This table lists the volume per atom and longitudinal speed of sound of 12 crystals that contain boron, which I calculated with PET-OMat-S+D3(BJ) in UPET 0.3.1.

```
crystal,volume per atom (Å³),longitudinal speed of sound (km/s)
GaBAsN (Amm2),16.5,5.384
Al2Ga2BP5 (R3m),18.4,7.134
BN (wurtzite),5.9,15.970
InBAsN (Amm2),19.6,4.510
B4Sb2AsP (I-42m),15.0,6.810
LiGeBS4 (I-4),18.5,5.237
BP (R-3m),11.5,11.050
ScInB2S6 (R-3),19.0,6.033
Ga3BSbAs3 (Cm),21.8,4.718
InBN2 (P-4m2),10.0,7.442
B6SbP5 (P31m),12.3,9.440
In4B3P7 (Cm),18.4,5.875
```

As a rule, the longitudinal speed of sound is lower where the volume per atom is larger, though not in every case. ScInB2S6 has a larger volume per atom than GaBAsN (19.0 Å³ against 16.5 Å³), yet its longitudinal speed of sound is higher (6.033 km/s against 5.384 km/s). The longitudinal speed of sound is highest for BN, at 15.970 km/s, and lowest for InBAsN, at 4.510 km/s. Of the crystals in the table, 4 contain arsenic. Their mean longitudinal speed of sound is 5.356 km/s, while the others average 8.523 km/s.